# Minimum direct gap, effective hole mass and effective electron mass of crystals of three elements

For 8 crystals of three elements, the minimum direct gap, effective hole mass and effective electron mass were calculated with WC in SIESTA 5.4.2 and are given in the table. All calculations use structures relaxed earlier with PBEsol.

| crystal | minimum direct gap (eV) | hole mass (mₑ) | electron mass (mₑ) |
|---|---|---|---|
| MgZn4O5 (I-4m2) | 1.2 | 0.633 | 0.2 |
| SrGa2As2 (P2_1/c) | 1.3 | 0.541 | 0.3 |
| GaAlN2 (P3m1) | 2.8 | 0.656 | 0.2 |
| SiGeO4 (I4_1md) | 2.8 | 1.261 | 0.4 |
| Sn2Bi2O7 (Fd-3m) | 2.8 | 3.085 | 0.4 |
| ScGaN2 (R-3m) | 2.8 | 0.626 | 0.5 |
| Si3GeO8 (C2/m) | 3.7 | 1.270 | 0.5 |
| SiP2O7 (P6_3/m) | 6.1 | 1.811 | 0.7 |

Minimum direct gap ranges from 1.2 eV for MgZn4O5 to 6.1 eV for SiP2O7. On the whole, sorting by effective electron mass also sorts by minimum direct gap, with some departures. SrGa2As2 and GaAlN2 do not fit. The effective electron mass is larger for SrGa2As2 (0.3 mₑ against 0.2 mₑ), while the minimum direct gap of SrGa2As2 is smaller (1.3 eV against 2.8 eV).